**Calculated electron affinity and ionisation energy for films that contain oxygen**

Computed values of the electron affinity and ionisation energy are given for 8 films that contain oxygen. We used HSE06@PBE within GPAW. All structures had been relaxed with PBE before these calculations.

| crystal | crystal structure | film | electron affinity (eV) | ionisation energy (eV) |
|---|---|---|---|---|
| ZrO2(100) | P4_2/nmc | 10.9 Å | 1.680 | 7.16 |
| ZnSnO3(001) | C2/m | 12.0 Å | 6.081 | 9.03 |
| NaLaSeO(11-20) | R3m | 12.0 Å | 2.083 | 4.70 |
| Nb2O5(100) | C2/m | 12.9 Å | 3.568 | 7.06 |
| LiNbO3(11-20) | R3c | 7.8 Å | 3.420 | 8.34 |
| GeSnO4(110) | I4_1md | 9.4 Å | 6.282 | 9.34 |
| Ta2O5(100) | Cmmm | 9.7 Å | 3.231 | 7.34 |
| In2Si2O7(110) | C2/m | 5.2 Å | 4.941 | 8.62 |

We observe a positive trend between the electron affinity and the ionisation energy. Exceptions may occur. An exception appears for Nb2O5(100) and Ta2O5(100). Their electron affinities are 3.568 eV and 3.231 eV, so the electron affinity of Nb2O5(100) is larger. Their ionisation energies are 7.06 eV and 7.34 eV, so the ionisation energy of Nb2O5(100) is lower. Among these crystals, the ionisation energy is highest for GeSnO4(110) (9.34 eV). It is lowest for NaLaSeO(11-20) (4.70 eV).